For this part of the report, 10 sheets that contain gallium were calculated with LDA in GPAW, and their band gap, ionisation energy and electron affinity are given in the table. The crystal structures used here had been relaxed beforehand with PBE+D3(BJ).

| crystal | form | band gap (eV) | ionisation energy (eV) | electron affinity (eV) |
|---|---|---|---|---|
| GaAgBr4 | single layer | 1.3 | 6.254 | 5.0 |
| GaInSeS | turned 180°, Se over Ga | 1.0 | 5.883 | 4.9 |
| LiGaCl4 | single layer | 3.1 | 7.957 | 4.9 |
| Li3AlGa2S6 | 2 layers | 2.1 | 6.865 | 4.7 |
| AlGaIn2Se6 | single layer | 1.0 | 5.619 | 4.6 |
| GaTe | turned 180°, Te over Ga | 0.7 | 5.127 | 4.4 |
| AlGaCl6 | single layer | 3.7 | 8.090 | 4.3 |
| GaS | 4 layers | 1.6 | 5.902 | 4.3 |
| GaSe | turned 180°, Se over a hollow | 1.3 | 5.434 | 4.1 |
| Ga5InTe6 | 2 layers | 1.1 | 4.911 | 3.8 |

I found that a higher ionisation energy usually went together with a larger band gap. The trend was broken by GaInSeS and GaSe: although the ionisation energy of GaInSeS (5.883 eV) was higher than that of GaSe (5.434 eV), its band gap (1.0 eV) was smaller than that of GaSe (1.3 eV). The largest band gap in the table was found for AlGaCl6, at 3.7 eV, while the smallest band gap was that of GaTe, at 0.7 eV.